Table of volume per atom and density for crystals that contain oxygen

The table lists the volume per atom and density of 11 crystals that contain oxygen, calculated with MACE-MPA-0 in MACE 0.3.16. The mean atomic mass listed in the table follows from the formula of each crystal rather than from the computed results.

```
crystal     structure  volume per atom (Å³)  density (g/cm³)  mean atomic mass (u)
CsSbP2O8          P-3                  16.3             3.78                  37.1
La3ScO6          Amm2                  16.0             5.80                  55.8
Cd2CuSnO4        Pmm2                  15.3             6.40                  58.9
Sr4PdO6          R-3c                  15.2             5.48                  50.3
HfTiO            P2/m                  13.8             9.73                  80.8
Lu2O3            R-3c                  13.6             9.73                  79.6
LaScTaNbO8         P2                  13.2             6.15                  48.8
ZnCd2O3         P-3m1                  12.4             7.55                  56.4
Ca2Co2O5       P4/mmm                  11.9             4.31                  30.9
HfWO4            P2_1                  11.8            10.02                  71.1
PrAlO3           R-3c                  11.0             6.52                  43.2
```

For most crystals in the table, a higher mean atomic mass is accompanied by a higher density. One deviation is found for La3ScO6 and PrAlO3. The mean atomic mass is 55.8 u for La3ScO6 and 43.2 u for PrAlO3, while the density is 5.80 g/cm³ and 6.52 g/cm³, so the density of La3ScO6 is lower despite its higher mean atomic mass. The lower density of La3ScO6 compared with PrAlO3 is explained by its volume per atom, 16.0 Å³ against 11.0 Å³, which outweighs its heavier atoms. Among the listed crystals, the density of HfWO4 is highest and that of CsSbP2O8 is lowest, with 10.02 g/cm³ and 3.78 g/cm³ respectively.